The table lists the mean nearest-neighbour distance and work function of 10 films with (10-10) faces that contain nitrogen. All values were calculated with PBEsol in Quantum ESPRESSO 7.5.

<table>
<tr><th>crystal</th><th>crystal structure</th><th>film</th><th>mean nearest-neighbour distance (Å)</th><th>work function (eV)</th></tr>
<tr><td>Zr3CN2(10-10)</td><td>–</td><td>8 Å, C at the surface</td><td>2.2524</td><td>4.617</td></tr>
<tr><td>TaW2N3(10-10)</td><td>P-62m</td><td>17.3 Å</td><td>2.1512</td><td>4.614</td></tr>
<tr><td>Ta5NbN6(10-10)</td><td>P-62m</td><td>4.5 Å</td><td>2.0027</td><td>4.601</td></tr>
<tr><td>WN(10-10)</td><td>wurtzite</td><td>7.5 Å</td><td>1.9715</td><td>4.427</td></tr>
<tr><td>ZrV2N3(10-10)</td><td>P-3m1</td><td>10.5 Å</td><td>1.9805</td><td>4.348</td></tr>
<tr><td>Nb2CN(10-10)</td><td>R-3m</td><td>5.4 Å</td><td>2.0222</td><td>4.278</td></tr>
<tr><td>Ti3CN2(10-10)</td><td>P-3m1</td><td>7.8 Å</td><td>1.9710</td><td>3.900</td></tr>
<tr><td>Zr2TiN3(10-10)</td><td>P-3m1</td><td>10.9 Å</td><td>2.1033</td><td>3.600</td></tr>
<tr><td>TiN(10-10)</td><td>NiAs type</td><td>10.1 Å</td><td>2.0592</td><td>3.265</td></tr>
<tr><td>Sc2InN3(10-10)</td><td>P-3m1</td><td>5.6 Å</td><td>2.0248</td><td>2.974</td></tr>
</table>

Zr3CN2(10-10) has the largest work function, 4.617 eV. Sc2InN3(10-10) has the smallest work function, 2.974 eV. No clear trend connects the work function with the mean nearest-neighbour distance in this set. The mean work function is 3.588 eV among the 3 crystals that contain titanium and 4.266 eV among the remaining ones.